### Volume per atom, formation energy and minimum direct gap of crystals that contain germanium from calculation

For this numerical experiment the volume per atom, formation energy and minimum direct gap of 20 crystals that contain germanium were calculated with rev-vdW-DF2, using VASP, and the results are collected in the following table. Calculations of this kind do not show whether all of these crystals can actually be made, and some of them exist only on paper.

| crystal | structure | volume per atom (Å³) | formation energy (eV/atom) | minimum direct gap (eV) |
|---|---|---|---|---|
| GeH2 | P2_12_12_1 | 12.8 | 0.343 | 1.5 |
| Ge4Te3Se | Pmc2_1 | 26.5 | -0.129 | 0.6 |
| GeSnSb2Te5 | R3m | 31.9 | -0.142 | 0.3 |
| GeBiSbTe4 | Cm | 31.9 | -0.143 | 0.3 |
| InGeTe3 | P-31m | 31.9 | -0.163 | 0.5 |
| Ge4SnTe4Se | R3m | 27.6 | -0.174 | 0.6 |
| Ge4TeSe3 | P2_1/m | 24.7 | -0.195 | 0.5 |
| Ge3PbSe3S | Pm | 24.1 | -0.338 | 0.8 |
| GeS | R3m | 20.4 | -0.364 | 0.4 |
| GeSnS4 | P-3m1 | 21.4 | -0.396 | 1.0 |
| Ge3PbS4 | Pm | 22.2 | -0.441 | 1.2 |
| GeSnS2 | Pmn2_1 | 22.7 | -0.490 | 1.1 |
| ZrGeTe4 | Cmc2_1 | 29.6 | -0.519 | 0.3 |
| Zn2GeS3 | P3m1 | 22.2 | -0.597 | 1.3 |
| Y2Ge2Te5 | P-3m1 | 30.9 | -0.791 | 0.9 |
| GeO | Cmc2_1 | 15.1 | -1.163 | 2.3 |
| ZnGeO2 | Pnma | 16.0 | -1.169 | 1.2 |
| CaGeCl4 | P4/nmm | 24.0 | -1.589 | 3.2 |
| MgGe2SnO4 | I4mm | 15.5 | -1.609 | 1.5 |
| Ge2OF2 | C2/m | 16.2 | -1.855 | 3.4 |

The minimum direct gap and the volume per atom broadly move in opposite directions, so that crystals whose minimum direct gap is larger usually have a smaller volume per atom. An exception to the trend appears when Y2Ge2Te5 is compared with GeS. The minimum direct gap of Y2Ge2Te5, 0.9 eV, is larger than that of GeS, 0.4 eV, and still its volume per atom is larger, 30.9 Å³ against 20.4 Å³. Splitting the table into the 8 crystals that contain tellurium and the rest, we obtain mean volume per atom values of 29.4 Å³ and 19.4 Å³, respectively.